Crystals that contain rubidium: minimum direct gap and density

We calculated the minimum direct gap and density of 6 crystals that contain rubidium with r2SCAN, using VASP 6.6.1. The results are summarized in the table.

| crystal | minimum direct gap (eV) | density (g/cm³) |
|---|---|---|
| RbScTi2O6 (I-42m) | 2.319 | 4.7 |
| RbO (P-62m) | 2.480 | 4.0 |
| Rb3NaH4 (Pmmm) | 2.828 | 2.5 |
| RbK2ScCl6 (Fm-3m) | 4.641 | 2.1 |
| RbK2BiF6 (Fm-3m) | 4.955 | 3.5 |
| RbCdF3 (cubic perovskite) | 5.514 | 4.9 |

Among these crystals, RbCdF3 has the highest density (4.9 g/cm³) and RbK2ScCl6 the lowest (2.1 g/cm³). In this table, the minimum direct gap and the density show no clear relation to each other.